# Crystals that contain strontium compared by band gaps

Here we compare band gaps for 12 crystals that contain strontium. The values come from calculations with WC, run in FLEUR MaX-R8.1. The geometry was not relaxed here. That step used PBEsol beforehand. Mean atomic mass needs no calculation. The formula alone gives it.

```
crystal              mean atomic mass (u)  band gap (eV)
Sr2MgZnF8 (P4/mmm)                   34.7          4.398
SrTiO3 (P4mm)                        36.7          1.858
Sr2CaMoO6 (Fm-3m)                    40.7          2.081
BaSrTi2O6 (P4/mmm)                   41.7          1.809
Sr2TaInO6 (Fm-3m)                    56.7          4.265
Sr6CSN2 (P4/mmm)                     59.8          0.000
Sr2ZrHfN4 (C2/m)                     62.6          0.179
SrNi2Ge2 (I4/mmm)                    70.1          0.000
Sr2TiI2N2 (I4/mmm)                   72.1          0.261
SrCd2Si2 (I4/mmm)                    73.7          0.000
SrHfP2 (R-3m)                        82.0          0.000
SrAg4Se2I2 (P4/mmm)                 103.4          0.923
```

As a rule, a higher mean atomic mass goes with a smaller band gap. Some crystals may not follow it. One exception is SrAg4Se2I2 compared with Sr6CSN2. The mean atomic mass of SrAg4Se2I2 is higher (103.4 u against 59.8 u). Its band gap, 0.923 eV, is still larger than the 0.000 eV of Sr6CSN2. A mean band gap of 2.503 eV holds for the 4 crystals that contain oxygen. The remaining crystals average 0.720 eV.